Here we give the effective hole mass, mean nearest-neighbour distance, minimum direct gap and effective electron mass for 12 crystals of space group P3m1. These are calculated values, obtained with WC in SIESTA.

\begin{tabular}{lrrrr}
\hline
crystal & hole mass (mₑ) & mean nearest-neighbour distance (Å) & minimum direct gap (eV) & electron mass (mₑ) \\
\hline
Mg2HgTe2Se & 0.196 & 2.7258 & 0.811 & 0.090 \\
CaMg2BiP & 0.199 & 2.7745 & 0.604 & 0.116 \\
MgPb2Se2S & 0.203 & 2.8839 & 0.726 & 0.243 \\
CuAuI2 & 0.283 & 2.6516 & 0.508 & 0.090 \\
Al2Ga3InP6 & 0.319 & 2.3923 & 0.945 & 0.169 \\
Cd8Se3S5 & 0.327 & 2.5373 & 0.680 & 0.092 \\
Mg3HgSeS3 & 0.412 & 2.4937 & 1.353 & 0.168 \\
Be3Cd3Se5S & 0.420 & 2.3219 & 0.944 & 0.152 \\
ZnPb3Se4 & 0.524 & 2.7321 & 1.245 & 0.427 \\
Be3HgSeS3 & 0.631 & 2.1659 & 1.196 & 0.291 \\
ScGaO3 & 0.900 & 2.0147 & 2.523 & 0.365 \\
NaLiS2 & 1.268 & 2.4708 & 1.071 & 0.512 \\
\hline
\end{tabular}

- Where the mean nearest-neighbour distance is larger, the effective hole mass is usually smaller.
- The rule does not hold for every pair. Although ZnPb3Se4 has the larger mean nearest-neighbour distance (2.7321 Å, compared with 2.3923 Å for Al2Ga3InP6), its effective hole mass of 0.524 mₑ is larger than the 0.319 mₑ of Al2Ga3InP6.
- Mg3HgSeS3 and NaLiS2 have nearly the same mean nearest-neighbour distance (2.4937 Å and 2.4708 Å), but their effective hole mass differs clearly: 0.412 mₑ against 1.268 mₑ.
- Of all the crystals in the table, MgPb2Se2S has the largest mean nearest-neighbour distance (2.8839 Å) and ScGaO3 has the smallest mean nearest-neighbour distance (2.0147 Å).

Calculations of this kind do not show whether all of these crystals can be made, and some of them exist only on paper.